For 9 crystals of three elements we have calculated the minimum direct gaps with HSE03, using the unnamed plane-wave code, and the results are collected in the following table. All crystal structures were first relaxed with a different method, namely rVV10, and then used in these calculations. The mean atomic mass needs no calculation of this kind, since the formula determines it.

| crystal | structure | mean atomic mass (u) | minimum direct gap (eV) |
|---|---|---|---|
| AlB5N6 | P-62m | 13.76 | 4.857 |
| SnSb2Te4 | R-3m | 124.66 | 0.308 |
| AlBN2 | Amm2 | 16.45 | 3.750 |
| Sb2TeSe2 | R-3m | 105.81 | 0.429 |
| PtSnS4 | P-3m1 | 73.67 | 1.768 |
| Cd5Ge3O8 | Cm | 56.75 | 1.817 |
| ZnPbO2 | P4mm | 76.14 | 3.005 |
| WTeSe | P6_3mc | 130.14 | 1.552 |
| CrMo3O12 | Pm | 33.24 | 2.373 |

A higher mean atomic mass mostly goes together with a smaller minimum direct gap in this table, although some crystals depart from this. The tendency does not hold for ZnPbO2 and Cd5Ge3O8. Here the crystal with the higher mean atomic mass, ZnPbO2 (76.14 u against 56.75 u), has the larger minimum direct gap: 3.005 eV against 1.817 eV. Of all the crystals in the table, AlB5N6 has the largest minimum direct gap, 4.857 eV, and SnSb2Te4 the smallest, 0.308 eV.